Computed lattice parameter a and density of selected crystals of space group P3m1 that contain sulfur

Listed here are 7 crystals of space group P3m1 that contain sulfur with their lattice parameter a and density. The values were calculated with PET-OMat-S, using UPET 0.3.1. Unlike the other columns, the mean atomic mass comes from the formula rather than from the calculations.

```
crystal	a (Å)	mean atomic mass (u)	density (g/cm³)
MgZn5S6	3.88	45.3	3.6
Mg2Cd4SeS5	4.19	61.5	4.0
MgCd5S6	4.18	64.9	4.2
Mn2TeS	4.20	67.4	4.2
MgZnHg2S4	4.08	77.4	5.3
MgHg5S6	4.22	101.6	6.4
Hg3Se2S	4.37	132.0	7.4
```

Crystals with a larger lattice parameter a tend to have a higher mean atomic mass as well, although the relation is not strict. Compared with MgZnHg2S4, Mg2Cd4SeS5 has the larger lattice parameter a (4.19 Å against 4.08 Å) and yet the lower mean atomic mass (61.5 u against 77.4 u).